**Crystals of space group P2_1/c: mean nearest-neighbour distance and band gap**

For 10 crystals of space group P2_1/c, mean nearest-neighbour distance and band gap were calculated with r2SCAN+D3(BJ), using the unnamed plane-wave code. The results are tabulated below. Mean atomic mass follows directly from composition and needs no calculation.

```
crystal	mean nearest-neighbour distance (Å)	mean atomic mass (u)	band gap (eV)
H4CN2O	1.0922	7.51	5.220
H11C19	1.1564	7.98	1.378
H3C8NOF2	1.2208	11.14	1.108
H2C5S2N2	1.3059	14.02	1.700
ZnH10C10Br4N2	1.3370	20.12	1.995
C5F4	1.3392	15.12	3.252
HC5SIO	1.3940	26.22	1.140
C5Cl4	1.5358	22.43	2.319
As2TeH4C	1.5965	36.69	1.501
C5Br4	1.6106	42.19	2.080
```

At the top of the band gap range is H4CN2O with 5.220 eV. At the bottom is H3C8NOF2 with 1.108 eV. Band gap and mean nearest-neighbour distance show no clear relation in this table. Replacing one element by the next heavier one in its group lowers band gap each time: C5F4 3.252 eV, C5Cl4 2.319 eV, C5Br4 2.080 eV.